Computed change in volume per atom and density of states near the Fermi level for point defects in crystals that contain copper

Calculated values, PBEsol in the unnamed code: change in volume per atom and density of states near the Fermi level for 10 point defects in crystals that contain copper, one row per crystal.

```
crystal   crystal structure                      defect  change in volume (%)  DOS within 0.4 eV of the Fermi level (states/eV per atom)
Cu3Pd            Cu3Au type                    16.7% Au                  6.38                                                        0.3
Cu                      fcc  Ta-doped, cell of 27 atoms                  2.77                                                        0.4
Cu3AsS4               I-42m  Sb-doped, cell of 32 atoms                  2.38                                                        0.3
AlCuPt2              P4/mmm  Au-doped, cell of 32 atoms                  1.50                                                        0.2
Ti2Cu                I4/mmm  Ag-doped, cell of 27 atoms                  1.45                                                        0.8
Nb2Al3Cu           P6_3/mmc                    16.7% Pd                  0.59                                                        0.4
FeNiCu                 P3m1  Mn-doped, cell of 27 atoms                  0.00                                                        0.9
Cu2GeS3                Imm2   O-doped, cell of 30 atoms                 -0.24                                                        0.2
MgAl2Cu                Cmcm  Li-doped, cell of 48 atoms                 -0.25                                                        0.3
TiAlCu2             Heusler  Si-doped, cell of 32 atoms                 -0.58                                                        0.5
```

The density of states near the Fermi level does not follow the change in volume per atom in any obvious way here. Taking only the 4 crystals that contain aluminium, I get a mean change in volume per atom of 0.32 %. The others give 2.12 %. I get the smallest change in volume per atom for Si-doped TiAlCu2 (-0.58 %) and the largest change in volume per atom for Cu3Pd with 16.7% Au (6.38 %).